### Table of formation energy and mean nearest-neighbour distance for crystals of space group Cc

For 13 crystals of space group Cc, we calculated the formation energy and mean nearest-neighbour distance with PET-OMAD-S, running UPET. Here is what came out.

```
crystal,formation energy (eV/atom),mean nearest-neighbour distance (Å)
HfSi2N4,-1.2657,1.7604
AlIn3As4,-0.2465,2.5446
Ga3AlAs4,-0.3350,2.4512
GaAlAs2,-0.3642,2.4527
ZnBeCdTe3,-0.3576,2.5299
LiAsSe2,-0.5571,2.4738
Si2GeN4,-0.8243,1.7543
ScAlInN3,-1.0787,1.9716
Al2GaAs3,-0.3874,2.4566
PdPt3Si2Ge2,-0.6199,2.4543
MgZnSeS,-1.0199,2.3894
HfSiGeN4,-0.8751,1.7971
Ga2Se3,-0.5607,2.3887
```

None of the other crystals reaches the formation energy of AlIn3As4, which is −0.2465 eV/atom, and none goes below that of HfSi2N4, which is −1.2657 eV/atom. Where the mean nearest-neighbour distance is larger, the formation energy is usually higher too. A case that breaks the pattern is LiAsSe2 next to Ga3AlAs4. Its mean nearest-neighbour distance is larger, 2.4738 Å compared with 2.4512 Å, and still its formation energy is lower, −0.5571 eV/atom compared with −0.3350 eV/atom. The same happens with ScAlInN3 and Si2GeN4. At 1.9716 Å, ScAlInN3 has the larger mean nearest-neighbour distance (1.7543 Å for Si2GeN4), and still its formation energy of −1.0787 eV/atom is lower than the −0.8243 eV/atom found for Si2GeN4. Splitting the table, we find a mean formation energy of −1.0110 eV/atom for the 4 crystals that contain nitrogen and −0.4943 eV/atom for the others. Compare MgZnSeS and Ga2Se3. Their mean nearest-neighbour distance values, 2.3894 Å and 2.3887 Å, are nearly equal, whereas their formation energy values, −1.0199 eV/atom and −0.5607 eV/atom, are clearly apart.